For 9 crystals of space group R-3m, the table gives volume per atom and density. The values come from SevenNet-l3i5 calculations run in SevenNet 0.13.0. Mean atomic masses come straight from the formulas, not from the calculations.

| crystal | volume per atom (Å³) | mean atomic mass (u) | density (g/cm³) |
|---|---|---|---|
| YAgO2 | 17.083 | 57.2 | 5.559 |
| ZnSnTe2 | 28.201 | 109.8 | 6.467 |
| EuCuO2 | 17.011 | 61.9 | 6.040 |
| Cs2LiScCl6 | 28.986 | 53.0 | 3.039 |
| BeAg4O6 | 14.998 | 48.8 | 5.400 |
| ZnNiO2 | 9.786 | 39.0 | 6.621 |
| NiCu | 11.200 | 61.1 | 9.062 |
| YTlS2 | 26.683 | 89.4 | 5.561 |
| CoPtSi4 | 14.234 | 61.1 | 7.123 |

- As a rule, the entries with a higher density are those with a smaller volume per atom.
- The trend does not hold for ZnSnTe2 and BeAg4O6. Although the density of ZnSnTe2 is higher (6.467 g/cm³ versus 5.400 g/cm³), its volume per atom is larger (28.201 Å³ versus 14.998 Å³).
- Although the atoms of ZnSnTe2 take up more room than those of BeAg4O6, their average mass is 109.8 u against 48.8 u. Since density is mean atomic mass divided by volume per atom, this difference in mass is what makes ZnSnTe2 the denser crystal.